The table lists formation energy, density and minimum direct gap for 15 crystals that contain hafnium, calculated with SCAN in VASP 6.6.1. The mean atomic mass derives from the composition alone and was not part of the calculations.

\begin{tabular}{lrrrr}
\hline
crystal & formation energy (eV/atom) & density (g/cm³) & minimum direct gap (eV) & mean atomic mass (u) \\
\hline
BaHf2PbO6 (Pmm2) & -3.306 & 9.351 & 4.17 & 79.75 \\
SrHf2PbO6 (P4/mmm) & -3.276 & 9.038 & 3.67 & 74.78 \\
HfO2 (P4\_2/nmc) & -3.879 & 10.717 & 5.36 & 70.16 \\
HfO2 (fluorite) & -3.835 & 11.076 & 4.27 & 70.16 \\
HfO2 (rutile) & -3.884 & 9.491 & 4.44 & 70.16 \\
Ba2HfTiO6 (Fm-3m) & -3.625 & 7.348 & 2.83 & 59.70 \\
BaHfSb2O8 (P-3m1) & -2.268 & 5.394 & 3.06 & 57.28 \\
ZrHfO4 (P-4m2) & -3.850 & 8.345 & 4.95 & 55.62 \\
BaSrHfTiO6 (F-43m) & -3.632 & 6.923 & 2.93 & 54.73 \\
Sr2HfTiO6 (P4/mmm) & -3.615 & 6.419 & 2.54 & 49.76 \\
HfTiO4 (P-4m2) & -3.553 & 7.782 & 2.84 & 48.39 \\
HfGe2SnO8 (Cmmm) & -2.315 & 7.314 & 2.43 & 47.54 \\
BaHfP2O8 (P-3m1) & -3.197 & 4.713 & 5.23 & 42.15 \\
Ca2HfTiO6 (P4/mmm) & -3.508 & 5.363 & 2.42 & 40.25 \\
Mg4HfSiO8 (F-43m) & -3.217 & 4.962 & 5.28 & 30.84 \\
\hline
\end{tabular}

Of all entries, HfO2 (fluorite) has the highest density, 11.076 g/cm³, and BaHfP2O8 the lowest density, 4.713 g/cm³. Crystals with a higher density tend to have a higher mean atomic mass. An exception is HfTiO4: its density is higher than that of BaHfSb2O8 (7.782 g/cm³ against 5.394 g/cm³), but its mean atomic mass is lower (48.39 u against 57.28 u). That BaHfSb2O8 is less dense than HfTiO4 despite heavier atoms is due to the volume per atom, which is 17.6 Å³ in BaHfSb2O8 and 10.3 Å³ in HfTiO4. A further exception is HfO2 (fluorite): its density is higher than that of BaHf2PbO6 (11.076 g/cm³ against 9.351 g/cm³), yet its mean atomic mass is lower (70.16 u against 79.75 u). Density is mean atomic mass over volume per atom. BaHf2PbO6 has the heavier atoms, but they take up more room (14.2 Å³ against 10.5 Å³ for HfO2 (fluorite)), so BaHf2PbO6 is less dense.